Table of volume per atom, elastic constant C13 and elastic constant C33 for crystals that contain germanium

We have now calculated the volume per atom, elastic constant C13 and elastic constant C33 for 17 crystals that contain germanium, using SevenNet-0 in SevenNet, and the results are collected in the table.

| crystal | volume per atom (Å³) | C13 (GPa) | C33 (GPa) |
|---|---|---|---|
| Ge2Sn4Te5Se (P3m1) | 30.80 | 22 | 36 |
| SiGeSn2 (P3m1) | 28.78 | 38 | 82 |
| Ga2GeSe (I-42d) | 24.58 | 30 | 47 |
| Si4Ge5Pb (I-4m2) | 24.11 | 47 | 75 |
| ZnGeAsP (R3m) | 22.06 | 48 | 116 |
| Si5Ge6C (P3m1) | 20.31 | 50 | 144 |
| Si14GeSn (R3) | 19.60 | 51 | 89 |
| Mn2Al2SiGe (P4/nmm) | 14.48 | 107 | 222 |
| ScAgGe2O6 (R-3) | 14.18 | 23 | 69 |
| VSiGe (I4mm) | 13.75 | 123 | 301 |
| CoPdGe (P4/nmm) | 13.70 | 142 | 305 |
| MgZn2GeO4 (P-42m) | 13.49 | 95 | 128 |
| Zn3GeO4 (P3m1) | 13.31 | 68 | 160 |
| MnNi4Ge3 (I4/mmm) | 12.37 | 142 | 211 |
| Zn4SiGeO8 (I-4) | 12.23 | 106 | 163 |
| Co3IrSi3Ge (R3) | 12.02 | 141 | 285 |
| ZrGe2O6 (P-31m) | 10.82 | 136 | 286 |

For the 3 crystals that contain tin, the elastic constant C13 comes to 37 GPa on average, against 90 GPa for the remaining ones. As a rough rule here, the higher the elastic constant C33, the higher the elastic constant C13. Compare VSiGe with MnNi4Ge3. The elastic constant C33 is higher for VSiGe (301 GPa against 211 GPa), but the elastic constant C13 of VSiGe is lower (123 GPa against 142 GPa).